## Table of effective hole mass and density for crystals that contain sodium

Here you find 9 crystals that contain sodium with their effective hole mass and density, each calculated with PBE+D3(BJ) in CP2K 2026.2. The results do not show whether all of these crystals can be made. Some are known only from calculations.

| crystal | hole mass (mₑ) | density (g/cm³) |
|---|---|---|
| NaBCl4 (Cmcm) | 2.612 | 2.1 |
| NaLi2F3 (Immm) | 2.330 | 2.7 |
| NaBr (rock salt) | 0.969 | 3.3 |
| Na2Bi2SeO3 (Imm2) | 0.854 | 5.9 |
| Na2Te (antifluorite) | 0.634 | 3.1 |
| NaSbTe2 (R-3m) | 0.494 | 5.4 |
| KNa2SbCl6 (P4/m) | 0.488 | 2.3 |
| KNa2SbBr6 (P4/m) | 0.472 | 3.2 |
| Na3Sb (P6_3/mmc) | 0.158 | 2.8 |

In this table the density does not follow the effective hole mass in any clear way. The density is highest for Na2Bi2SeO3, at 5.9 g/cm³, and lowest for NaBCl4, at 2.1 g/cm³. NaSbTe2 (0.494 mₑ) and KNa2SbCl6 (0.488 mₑ) hardly differ in effective hole mass. Their density values, 5.4 g/cm³ and 2.3 g/cm³, differ clearly.